## Volume per atom and density of crystals of space group P4/mmm that contain silicon

The table gives calculated volume per atom and density for 10 crystals of space group P4/mmm that contain silicon. The calculations were done in VASP 6.6.1 at the PBE level. Unlike the other columns, the mean atomic mass is taken from the formula and not from the calculations. PBE usually gives volumes slightly larger than measured, so the densities come out slightly too low.

<table>
<tr><th>crystal</th><th>volume per atom (Å³)</th><th>density (g/cm³)</th><th>mean atomic mass (u)</th></tr>
<tr><td>Ti2Si3</td><td>27.9</td><td>2.146</td><td>36</td></tr>
<tr><td>SiB</td><td>12.0</td><td>2.682</td><td>19</td></tr>
<tr><td>MoSi5</td><td>21.3</td><td>3.076</td><td>39</td></tr>
<tr><td>Zr2Si3</td><td>27.5</td><td>3.216</td><td>53</td></tr>
<tr><td>HfSi4</td><td>29.0</td><td>3.329</td><td>58</td></tr>
<tr><td>Ti5Si</td><td>19.1</td><td>3.872</td><td>45</td></tr>
<tr><td>Nb2Si2O</td><td>19.3</td><td>4.446</td><td>52</td></tr>
<tr><td>Ta2Si4B</td><td>16.7</td><td>6.898</td><td>69</td></tr>
<tr><td>Hf2Si3</td><td>20.2</td><td>7.247</td><td>88</td></tr>
<tr><td>CoRu3Si4</td><td>12.3</td><td>8.033</td><td>59</td></tr>
</table>

CoRu3Si4 comes out with the highest density in the table, 8.033 g/cm³, while Ti2Si3 has the lowest, 2.146 g/cm³. Most of the time, the crystals whose mean atomic mass is higher are also the ones whose density is higher. This does not hold for Zr2Si3 and Ti5Si, though: the mean atomic mass of Zr2Si3 is higher (53 u compared with 45 u), yet its density is lower than that of Ti5Si (3.216 g/cm³ compared with 3.872 g/cm³). Even though the atoms of Zr2Si3 are heavier, Zr2Si3 is less dense than Ti5Si. This is because each atom takes up more room, 27.5 Å³ against 19.1 Å³, and density is mean atomic mass divided by volume per atom. HfSi4 (58 u) and CoRu3Si4 (59 u) hardly differ in mean atomic mass. Their densities, however, are 3.329 g/cm³ and 8.033 g/cm³. The density rises steadily along Ti2Si3 2.146 g/cm³, Zr2Si3 3.216 g/cm³, Hf2Si3 7.247 g/cm³, where one element moves down its group of the periodic table.